### Table of crystals that contain sulfur with computed density, effective electron mass and band gap

Here we have 16 crystals that contain sulfur. Their density, effective electron mass and band gap were computed with r2SCAN, using the unnamed code.

| crystal | structure | density (g/cm³) | electron mass (mₑ) | band gap (eV) |
|---|---|---|---|---|
| MgHg5S6 | Cm | 6.6 | 0.1 | 0.4 |
| ZnAu2SiSe2S2 | C2 | 6.6 | 0.2 | 1.0 |
| Cd6SeS5 | P-62m | 6.0 | 0.1 | 1.1 |
| Cd3Hg2SeS4 | I-4m2 | 6.0 | 0.1 | 0.5 |
| Hf3SnS8 | P2 | 5.7 | 0.6 | 0.5 |
| Zn4Cd8Te4Se5S3 | P1 | 5.4 | 0.1 | 1.2 |
| Zn3CdTe2SeS | Cm | 5.3 | 0.1 | 1.2 |
| In2HgS4 | P-42m | 5.1 | 0.2 | 1.5 |
| AlGaIn2Se3S3 | P1 | 5.0 | 0.1 | 0.7 |
| CdS | wurtzite | 4.7 | 0.2 | 1.6 |
| BeCdSeS | Pmm2 | 4.6 | 0.2 | 2.0 |
| Be3CdTe2S2 | R3m | 4.5 | 0.3 | 1.8 |
| MnCd3S4 | Pmm2 | 4.4 | 0.2 | 1.6 |
| GaIn3Te2S4 | Cm | 4.3 | 0.3 | 2.0 |
| MgBe3Te2S2 | R3m | 3.7 | 0.4 | 2.1 |
| TiSnS4 | I-4 | 3.0 | 0.7 | 1.3 |

For most of these crystals, a higher density goes along with a smaller band gap. The tendency does not hold for BeCdSeS compared with TiSnS4. Although the density of BeCdSeS is higher, at 4.6 g/cm³ against 3.0 g/cm³, its band gap of 2.0 eV is larger than the 1.3 eV of TiSnS4. The density hardly separates In2HgS4 (5.1 g/cm³) from AlGaIn2Se3S3 (5.0 g/cm³), while the band gap does: 1.5 eV for In2HgS4, 0.7 eV for AlGaIn2Se3S3. Among the crystals that contain mercury, 3 in number, the mean density is 5.9 g/cm³. For the other crystals it is 4.9 g/cm³.